# Computed net spin moment per atom and degree of spin polarisation near the Fermi level of crystals of four elements

Each row is one of 10 crystals of four elements, and the columns give the net spin moment per atom and degree of spin polarisation near the Fermi level. The numbers are calculated, using optB88-vdW as implemented in SIESTA. We took the structures as relaxed with PBE+D3(BJ) and did not relax them again.

```
crystal    structure  net moment per atom (μB)  degree of spin polarisation (%)
Al2CuSiO6      P-3m1                      0.10                            96.05
VPtSe2S2        C2/m                      0.20                            66.07
VMoSe2S2       P-6m2                      0.12                            48.31
VWSe2S2        P-6m2                      0.12                            46.66
HfVSnTe6        P3m1                      0.16                            43.75
VWSeS3          P3m1                      0.10                            37.68
HfTaVSe6        P3m1                      0.12                            37.67
HfTaVTe6        P3m1                      0.14                            35.78
VInSe2S2       P-6m2                      0.09                            34.92
VInTe2Se2      P-6m2                      0.20                             4.42
```

Sorting by degree of spin polarisation near the Fermi level tells you little about the net spin moment per atom. The two don't follow each other in any obvious way in this set. A quick split helps here: the 3 crystals that contain tellurium come to 27.98 % in mean degree of spin polarisation near the Fermi level, the others to 52.48 %.